Listed here are the density of states near the Fermi level, formation energy, density and lattice parameter a of 21 crystals of space group Imm2 that contain carbon, each value calculated with PBE in CP2K. Because PBE usually overestimates volumes slightly, the densities given here are likely slightly below measured values.

```json
[
  {"crystal": "GeSn3C2", "DOS within 0.2 eV of the Fermi level (states/eV per atom)": 0.29, "formation energy (eV/atom)": 0.769, "density (g/cm³)": 5.668, "a (Å)": 3.34},
  {"crystal": "Si5Ge2C3", "DOS within 0.2 eV of the Fermi level (states/eV per atom)": 0.18, "formation energy (eV/atom)": 0.541, "density (g/cm³)": 3.571, "a (Å)": 3.20},
  {"crystal": "Si2Ge2PbC", "DOS within 0.2 eV of the Fermi level (states/eV per atom)": 0.38, "formation energy (eV/atom)": 0.431, "density (g/cm³)": 5.277, "a (Å)": 3.16},
  {"crystal": "VSi4SnC4", "DOS within 0.2 eV of the Fermi level (states/eV per atom)": 0.40, "formation energy (eV/atom)": 0.310, "density (g/cm³)": 4.093, "a (Å)": 3.09},
  {"crystal": "Si4SnPbC4", "DOS within 0.2 eV of the Fermi level (states/eV per atom)": 0.17, "formation energy (eV/atom)": 0.299, "density (g/cm³)": 5.670, "a (Å)": 3.16},
  {"crystal": "TaSi2Ge2C", "DOS within 0.2 eV of the Fermi level (states/eV per atom)": 0.32, "formation energy (eV/atom)": 0.290, "density (g/cm³)": 6.036, "a (Å)": 3.13},
  {"crystal": "NbSi2Ge2C", "DOS within 0.2 eV of the Fermi level (states/eV per atom)": 0.39, "formation energy (eV/atom)": 0.267, "density (g/cm³)": 4.676, "a (Å)": 3.12},
  {"crystal": "MoSi2C3", "DOS within 0.2 eV of the Fermi level (states/eV per atom)": 0.46, "formation energy (eV/atom)": 0.243, "density (g/cm³)": 4.600, "a (Å)": 3.05},
  {"crystal": "Si7C3", "DOS within 0.2 eV of the Fermi level (states/eV per atom)": 0.13, "formation energy (eV/atom)": 0.172, "density (g/cm³)": 2.812, "a (Å)": 3.30},
  {"crystal": "Si4GeSnC4", "DOS within 0.2 eV of the Fermi level (states/eV per atom)": 0.09, "formation energy (eV/atom)": 0.141, "density (g/cm³)": 4.439, "a (Å)": 3.12},
  {"crystal": "NbSi2C3", "DOS within 0.2 eV of the Fermi level (states/eV per atom)": 0.41, "formation energy (eV/atom)": 0.096, "density (g/cm³)": 4.387, "a (Å)": 3.13},
  {"crystal": "Si2C", "DOS within 0.2 eV of the Fermi level (states/eV per atom)": 0.13, "formation energy (eV/atom)": 0.091, "density (g/cm³)": 2.898, "a (Å)": 3.22},
  {"crystal": "TaSi2C3", "DOS within 0.2 eV of the Fermi level (states/eV per atom)": 0.35, "formation energy (eV/atom)": 0.071, "density (g/cm³)": 6.500, "a (Å)": 3.15},
  {"crystal": "TaMoC2", "DOS within 0.2 eV of the Fermi level (states/eV per atom)": 0.60, "formation energy (eV/atom)": -0.236, "density (g/cm³)": 11.437, "a (Å)": 2.96},
  {"crystal": "TaNbC2", "DOS within 0.2 eV of the Fermi level (states/eV per atom)": 0.83, "formation energy (eV/atom)": -0.238, "density (g/cm³)": 10.632, "a (Å)": 3.05},
  {"crystal": "TaWC2", "DOS within 0.2 eV of the Fermi level (states/eV per atom)": 0.57, "formation energy (eV/atom)": -0.255, "density (g/cm³)": 14.783, "a (Å)": 2.96},
  {"crystal": "Nb2CN", "DOS within 0.2 eV of the Fermi level (states/eV per atom)": 0.51, "formation energy (eV/atom)": -0.715, "density (g/cm³)": 7.739, "a (Å)": 3.02},
  {"crystal": "Ta2CN", "DOS within 0.2 eV of the Fermi level (states/eV per atom)": 0.52, "formation energy (eV/atom)": -0.824, "density (g/cm³)": 14.464, "a (Å)": 3.00},
  {"crystal": "Ti2CN", "DOS within 0.2 eV of the Fermi level (states/eV per atom)": 0.65, "formation energy (eV/atom)": -0.836, "density (g/cm³)": 4.886, "a (Å)": 2.97},
  {"crystal": "Ti2VCN2", "DOS within 0.2 eV of the Fermi level (states/eV per atom)": 0.47, "formation energy (eV/atom)": -1.317, "density (g/cm³)": 5.469, "a (Å)": 2.99},
  {"crystal": "HfTi2CN2", "DOS within 0.2 eV of the Fermi level (states/eV per atom)": 0.37, "formation energy (eV/atom)": -1.573, "density (g/cm³)": 8.259, "a (Å)": 3.11}
]
```

Crystals with a higher density of states near the Fermi level mostly have a smaller lattice parameter a. One deviation concerns GeSn3C2 and Si4GeSnC4: with 0.29 states/eV per atom against 0.09 states/eV per atom, GeSn3C2 has the higher density of states near the Fermi level, yet its lattice parameter a, 3.34 Å, is larger than the 3.12 Å of Si4GeSnC4. The 5 crystals that contain nitrogen have a mean lattice parameter a of 3.02 Å, the others one of 3.13 Å.